The following table gathers the density and lattice parameter a of 8 crystals with the diamond structure. All values come from calculations with PBE+D3(BJ), carried out in VASP 6.6.1.

| crystal | density (g/cm³) | a (Å) |
|---|---|---|
| Cl | 1.83 | 6.36 |
| Ge | 5.21 | 5.70 |
| Mo | 7.25 | 5.60 |
| Si | 2.34 | 5.42 |
| Pb | 8.15 | 6.96 |
| Te | 4.79 | 7.07 |
| Sn | 5.56 | 6.57 |
| Ga | 4.77 | 5.79 |

For these crystals, knowing the lattice parameter a tells us little about the density, since the two are not clearly related here. In the table, Pb has the highest density and Cl the lowest, with values of 8.15 g/cm³ and 1.83 g/cm³ respectively.